## Crystals that contain sodium: calculated density and volume per atom

For 13 crystals that contain sodium, the density and volume per atom were calculated with PET-OMAD-S, using UPET 0.3.1, and are summarised in the table. The mean atomic mass is not a result of the calculations but follows from the formula.

```
crystal    structure  mean atomic mass (u)  density (g/cm³)  volume per atom (Å³)
KNaBr2        P4/mmm                    55             2.96                 31.13
NaScTeS         P2/m                    57             4.27                 22.14
K5Na3O4        P-43m                    27             2.42                 18.80
NaGaSnS4         I-4                    49             3.14                 25.65
Na2LiAlF6      Fm-3m                    19             2.99                 10.77
Na3N        P6_3/mmc                    21             2.13                 16.14
Na5Li3Te4      P-43m                    54             3.13                 28.54
NaSnSb        P6_3mc                    88             4.70                 31.04
Na3LiH4        Pm-3m                    10             1.33                 12.48
NaNbS2      P6_3/mmc                    45             4.27                 17.50
Na2MgPb     P6_3/mmc                    69             4.07                 28.33
Na2InPb        F-43m                    92             5.63                 27.15
NaAlTe2       I4/mcm                    76             4.52                 28.01
```

Values of the volume per atom range from 10.77 Å³ for Na2LiAlF6 to 31.13 Å³ for KNaBr2. Crystals with a higher mean atomic mass tend to have a larger volume per atom as well, though not without exceptions. One departure from this is found for Na2InPb compared with KNaBr2. The mean atomic mass is higher for Na2InPb (92 u against 55 u), but the volume per atom is smaller (27.15 Å³ against 31.13 Å³). A mean volume per atom of 17.26 Å³ is obtained for the 3 crystals that contain lithium, compared with 24.59 Å³ for the rest.